### Volume per atom and density of crystals of two elements

For 11 crystals of two elements, the volume per atom and density were calculated with SCAN in GPAW. The results are listed in the table below. Unlike the calculated properties, the mean atomic mass requires nothing beyond the formula.

| crystal | structure | mean atomic mass (u) | volume per atom (Å³) | density (g/cm³) |
|---|---|---|---|---|
| RbF | zinc blende | 52 | 30.0 | 2.9 |
| GaSb | zinc blende | 96 | 28.4 | 5.6 |
| In4Au | C2/m | 131 | 24.3 | 9.0 |
| GaAs | zinc blende | 72 | 22.8 | 5.3 |
| Al2Ir | antifluorite | 82 | 16.4 | 8.3 |
| SrF2 | fluorite | 42 | 16.1 | 4.3 |
| WMo | Cmmm | 140 | 15.6 | 14.9 |
| CoGe2 | fluorite | 68 | 14.4 | 7.8 |
| IrRu | P-3m1 | 147 | 13.6 | 17.9 |
| CeO2 | fluorite | 57 | 13.4 | 7.1 |
| YB6 | Pm-3m | 22 | 9.7 | 3.8 |

IrRu has the highest density in the table (17.9 g/cm³). The lowest density is found for RbF (2.9 g/cm³). Sorted by mean atomic mass, the crystals fall roughly into the same order by density. A higher mean atomic mass usually comes with a higher density. GaSb and CoGe2 run against this tendency. Although the mean atomic mass of GaSb is higher, 96 u as against 68 u, its density (5.6 g/cm³) is lower than that of CoGe2 (7.8 g/cm³). The atoms of GaSb are heavier, yet GaSb is less dense than CoGe2. The reason is the volume per atom: 28.4 Å³ for GaSb against 14.4 Å³ for CoGe2. Density is mean atomic mass divided by volume per atom, so the extra volume more than offsets the extra mass.